## Crystals of space group I-4m2: calculated band gap and mean nearest-neighbour distance

For 8 crystals of space group I-4m2, the band gap and mean nearest-neighbour distance were calculated with revPBE in SIESTA and are given in the table.

```
crystal    band gap (eV)  mean nearest-neighbour distance (Å)
Al5Sb3As2          1.112                               2.6229
LaTaSi2O8          2.970                               1.7637
HfTiO4             2.166                               2.0079
LaTaGe2O8          2.743                               1.8835
LaTi2TaO8          2.514                               1.9036
YTaO4              2.410                               2.0345
Al5As2P3           1.560                               2.4364
Al5As2N3           0.000                               2.1146
```

The mean nearest-neighbour distance ranges from 1.7637 Å for LaTaSi2O8 to 2.6229 Å for Al5Sb3As2. The mean nearest-neighbour distance tends to fall as the band gap rises across the table. Al5Sb3As2 has a larger band gap than Al5As2N3, 1.112 eV against 0.000 eV. Its mean nearest-neighbour distance is nevertheless larger, 2.6229 Å against 2.1146 Å. Band gaps calculated with revPBE are usually smaller than measured ones.